## Data on density of states near the Fermi level and volume per atom for crystals that contain cadmium

Using VASP at the PBEsol level, we calculated the density of states near the Fermi level and volume per atom of 9 crystals that contain cadmium. The table summarizes the results.

```
crystal            DOS within 0.2 eV of the Fermi level (states/eV per atom)  volume per atom (Å³)
PrTl2Cd (Heusler)                                                      2.193                  25.5
MgSc6CdC2 (Fm-3m)                                                      1.365                  18.8
LaCdPd (P-62m)                                                         0.670                  23.0
CaCd (CsCl type)                                                       0.642                  26.9
MgCdAgSn (F-43m)                                                       0.475                  21.1
Li6ZnCd (R-3m)                                                         0.451                  16.8
Zn2Cd3Pt3 (Pmm2)                                                       0.396                  16.1
Zn4CdCoAu2 (R-3m)                                                      0.390                  14.8
Ga2CdSiO6 (P-6m2)                                                      0.057                  11.6
```

At the extremes of density of states near the Fermi level lie PrTl2Cd, with 2.193 states/eV per atom, and Ga2CdSiO6, with 0.057 states/eV per atom. In most cases, the density of states near the Fermi level is higher where the volume per atom is larger. Compared with MgSc6CdC2, CaCd has a larger volume per atom, 26.9 Å³ against 18.8 Å³, and nevertheless a lower density of states near the Fermi level, 0.642 states/eV per atom against 1.365 states/eV per atom.